Maximum atomic spin moment and maximum atomic orbital moment of aluminium-doped crystals

We calculated the maximum atomic spin moment and maximum atomic orbital moment of 6 aluminium-doped crystals with PBEsol+SOC, using VASP 6.6.1, and collected the results in the table below. The structures come from an earlier relaxation with r2SCAN.

| crystal | crystal structure | defect | max. spin moment of an atom (μB) | max. orbital moment of an atom (μB) |
|---|---|---|---|---|
| GeNi2O4 | spinel | Al-doped, cell of 28 atoms | 1.50 | 0.140 |
| NiMoO4 | P2/c | Al-doped, cell of 24 atoms | 1.35 | 0.135 |
| Co3Si | P6_3/mmc | Al-doped, cell of 24 atoms | 1.07 | 0.047 |
| LiTaO3 | R3c | Al-doped, cell of 40 atoms | 0.47 | 0.003 |
| PbO2 | Pbcn | Al-doped, cell of 24 atoms | 0.40 | 0.003 |
| Y2ZnNiO6 | R-3 | Al-doped, cell of 40 atoms | 0.24 | 0.018 |

As a rule, a larger maximum atomic spin moment comes with a larger maximum atomic orbital moment here, with some exceptions. Al-doped LiTaO3 and Al-doped Y2ZnNiO6 are an exception. Al-doped LiTaO3 has a larger maximum atomic spin moment than Al-doped Y2ZnNiO6 (0.47 μB and 0.24 μB), but a smaller maximum atomic orbital moment (0.003 μB and 0.018 μB).